The minimum direct gaps given below for 6 crystals of space group C2/m were obtained from r2SCAN calculations performed with GPAW. The mean atomic mass listed in the table is not a calculated quantity but follows directly from the chemical formula. It should be borne in mind that these calculations give no indication of whether every crystal listed can be synthesised. Some are known only as hypothetical structures.

```
crystal      minimum direct gap (eV)  mean atomic mass (u)
Zr2SiGeO8                       1.87                  34.3
ZnGe2O3                         2.52                  43.1
Si3Sn2                          0.49                  64.3
Mg2GeSn2O8                      2.53                  37.4
Zn2As2O7                        3.17                  35.7
Mg3Zn2Cd3S8                     1.55                  49.8
```

The values of minimum direct gap span the interval between 0.49 eV, for Si3Sn2, and 3.17 eV, for Zn2As2O7. As a rule, though not in every case, the mean atomic mass is lower for crystals whose minimum direct gap is larger. Mg2GeSn2O8 and Zr2SiGeO8 provide a counterexample. The minimum direct gap of Mg2GeSn2O8 is larger (2.53 eV against 1.87 eV), but the mean atomic mass of Mg2GeSn2O8 is higher (37.4 u against 34.3 u). Of the crystals listed, 3 contain zinc. Their minimum direct gap averages 2.41 eV, whereas the remaining crystals average 1.63 eV.